### The distance to the site's neighbours and change in volume per atom of point defects in crystals that contain germanium

This table collects calculated distance to the site's neighbours and change in volume per atom for 15 point defects in crystals that contain germanium. The calculations were carried out in SIESTA 5.4.2 with PBEsol.

```
crystal,crystal structure,defect,mean distance to neighbours (Å),change in volume (%)
Si3Ge2Sn5,R3m,20% Tl,3.0272,-2.82
Si2Ge3Sn2C,Pmm2,12.5% Ga,2.1376,-1.75
Ge2Sn2Te3Se,Cm,16.7% Br,3.0901,-1.16
SiGe,P-3m1,"B-doped, −1.2% biaxial strain in the (0001) plane, cell of 32 atoms",2.1136,-0.94
SiGe7,P3m1,3.57% Ga,2.4319,-0.22
Si2Ge3Sn,Cm,8.33% Al,2.4977,0.42
Ge3C2,Cm,12.5% B,1.8444,1.04
Si3GeSnC3,P3m1,16.7% N,2.0642,1.22
K2Ge2Pb2O7,P-3,"Cs-doped, cell of 39 atoms",3.0328,1.27
Si2GeSn2,Imm2,12.5% As,2.5477,1.28
Cr3Ge,Pm-3n,16.7% V,2.6566,1.69
Si3Ge,C2,25% Sb,2.6372,2.54
LaRhGe3,I4mm,16.7% Sb,2.5520,5.09
Ge3N4,I-43d,16.7% In,2.0539,7.31
ZnGeH6,R-3,"Sb-doped, cell of 32 atoms",1.8802,9.02
```

The change in volume per atom ranges from -2.82 % for Si3Ge2Sn5 with 20% Tl up to 9.02 % for Sb-doped ZnGeH6. The change in volume per atom and the distance to the site's neighbours do not appear to be related in any obvious way here. Taking the 8 crystals that contain silicon on their own gives a mean change in volume per atom of -0.03 %, while the rest of the table averages 3.47 %.